Selenium vacancies: gap between filled and empty levels and defect formation energy

We calculated the gap between filled and empty levels and defect formation energy of 10 selenium vacancies. The method was PBE+D3(BJ). The program was VASP. The results are collected in the table below.

| crystal | crystal structure | defect | gap between filled and empty levels (eV) | defect formation energy (eV) |
|---|---|---|---|---|
| Mo2TeSe2S | P3m1 | Se vacancy (site 1 of 2), cell of 23 atoms | 0.000 | 3.2 |
| Ga4Se3S | P3m1 | Se vacancy (site 2 of 3), +2% biaxial strain in the (0001) plane, cell of 31 atoms | 0.279 | 3.0 |
| YGaSe3 | P3m1 | Se vacancy (next to 3 Ga), cell of 34 atoms | 0.420 | 3.0 |
| Ga4TeSe2S | P3m1 | Se vacancy (site 1 of 2), cell of 31 atoms | 0.000 | 3.0 |
| Ga8TeSe7 | P3m1 | Se vacancy (site 5 of 7), cell of 47 atoms | 0.128 | 2.9 |
| Ga2SeS | P3m1 | Se vacancy (site 1 of 2), cell of 31 atoms | 0.370 | 2.7 |
| MnBi2Te2Se2 | R-3m | Se vacancy, cell of 27 atoms | 0.047 | 2.6 |
| GaSe | P-6m2 | Se vacancy (site 1 of 2), cell of 31 atoms | 0.214 | 1.8 |
| TiSnSe4 | P3m1 | Se vacancy (site 2 of 4), cell of 23 atoms | 0.000 | 1.2 |
| Bi2Se3 | Pnma | Se vacancy (site 2 of 3), cell of 39 atoms | 0.107 | 1.1 |

- The defect formation energy is highest for the Se vacancy in Mo2TeSe2S. Its value is 3.2 eV. The defect formation energy is lowest for the Se vacancy in Bi2Se3. Its value is 1.1 eV.
- The defect formation energy does not rise or fall in any clear way with the gap between filled and empty levels. For these crystals, the two seem unrelated.
- Some crystals contain sulfur. There are 4 of them. On average, their defect formation energy is 3.0 eV. For the others, the average is 2.1 eV.

We treat only neutral defects. The defect energies are given for exchange of atoms with the pure elements.